Selenium interstitials: calculated defect formation energy and maximum shift of a host atom

We report the defect formation energy and maximum shift of a host atom of 9 selenium interstitials, calculated at the PET-OMat-S level with UPET 0.3.1.

```
crystal,crystal structure,defect,defect formation energy (eV),max. shift of a host atom (Å)
MgZn3Se2S2,P3m1,"Se interstitial, cell of 33 atoms",1.954,0.97
SnSeS,I4_1md,"Se interstitial, cell of 25 atoms",1.250,0.97
SnPbSeS,R3m,"Se interstitial, cell of 29 atoms",1.573,1.17
ZnSe,zinc blende,"Se interstitial, cell of 33 atoms",2.288,1.21
VCu3Se4,P-43m,"Se interstitial, cell of 33 atoms",2.057,1.10
PbSe,rock salt,"Se interstitial, cell of 33 atoms",2.958,0.57
Be4TeSe3,P-43m,"Se interstitial, cell of 33 atoms",2.669,1.12
Al2Se3,R3,"Se interstitial, cell of 31 atoms",2.468,1.77
BeSe,zinc blende,"Se interstitial, cell of 55 atoms",4.435,1.16
```

Here the defect formation energy and the maximum shift of a host atom appear largely unrelated. In this set, the defect formation energy spans 1.250 eV (the Se interstitial in SnSeS) to 4.435 eV (the Se interstitial in BeSe).